The minimum direct gaps shown for the following 14 crystals that contain selenium were obtained by calculation, with optB86b-vdW as the method and VASP as the code. All geometries had been relaxed with r2SCAN+D3(BJ) prior to the calculations reported here. Mean atomic masses are derived from the formulas and are not outputs of the calculations.

```
crystal     structure  mean atomic mass (u)  minimum direct gap (eV)
Al4Se3S3         P2/m                 44.10                     0.82
Se2C             R-3c                 56.65                     2.25
Sn2SeS3            Cm                 68.76                     1.23
Mo3TeSeS4          Cm                 69.18                     1.40
GaSe         P6_3/mmc                 74.35                     0.89
In4Se3S3         P2/m                 79.24                     0.40
Sb4Se3S3         P2/m                 82.01                     0.16
WMoSe2S2           Cm                 83.64                     1.49
Ga2TeSe            Cm                 86.50                     0.98
WMo3Se7S           Cm                 88.05                     1.35
W2SeS3          P-3m1                 90.47                     1.06
WSeS            P-6m2                 98.29                     0.90
ZrHf4Se8S2       P3m1                100.07                     0.97
Hf4PtSe8S2       P3m1                107.00                     0.93
```

The minimum direct gap ranges from 0.16 eV for Sb4Se3S3 to 2.25 eV for Se2C. Knowing the minimum direct gap of a crystal here says little about its mean atomic mass. Taking only the 3 crystals that contain molybdenum, the minimum direct gap averages 1.41 eV. The remaining crystals average 0.96 eV.